For 9 crystals that contain zinc we calculated the net spin moment per atom and formation energy with PBEsol in GPAW, and the table collects the results. We didn't compute the mean atomic mass. It is set by the formula of each crystal.

| crystal | structure | net moment per atom (μB) | mean atomic mass (u) | formation energy (eV/atom) |
|---|---|---|---|---|
| Ca2ZnCoSi4O12 | C2 | 0.1 | 25.4 | -2.54 |
| Rb2ZnNiCl6 | P-3m1 | 0.2 | 50.8 | -1.39 |
| ZnCuH4S2O10 | P-1 | 0.1 | 19.8 | -1.26 |
| MnZnSe2 | Cm | 0.0 | 69.6 | -0.45 |
| Zn2Co2TeSeO2 | P3m1 | 0.7 | 60.9 | -0.27 |
| MnZn4Ni3 | P4/mmm | 0.4 | 61.6 | -0.17 |
| ZnCoTeO | P3m1 | 0.6 | 67.0 | -0.16 |
| MnZnTe2 | P4/mmm | 0.0 | 93.9 | -0.05 |
| Mn2ZnCu | P4/mmm | 0.0 | 59.7 | 0.16 |

The net spin moment per atom and the formation energy seem unrelated for these crystals, at least in any way the table makes clear. A quick split helps here: the 3 crystals that contain cobalt come to 0.5 μB in mean net spin moment per atom, the others to 0.1 μB.